## A table of mean nearest-neighbour distance and lattice parameter c for crystals of space group I-42m that contain germanium

The table lists the mean nearest-neighbour distance and lattice parameter c of 6 crystals of space group I-42m that contain germanium. All values were calculated with GFN1-xTB in tblite 0.8.0.

| crystal | mean nearest-neighbour distance (Å) | c (Å) |
|---|---|---|
| SiGe2C5 | 1.7389 | 8.565 |
| SiGe7 | 2.4895 | 11.540 |
| Ge7Sn | 2.5076 | 11.682 |
| SiGe5Sn2 | 2.5095 | 11.724 |
| Ge7Pb | 2.5331 | 11.829 |
| Si2GeSn5 | 2.6414 | 12.234 |

Of all entries, Si2GeSn5 has the largest lattice parameter c (12.234 Å) and SiGe2C5 the smallest lattice parameter c (8.565 Å). There are no exceptions. The crystals stand in the same order by lattice parameter c as by mean nearest-neighbour distance.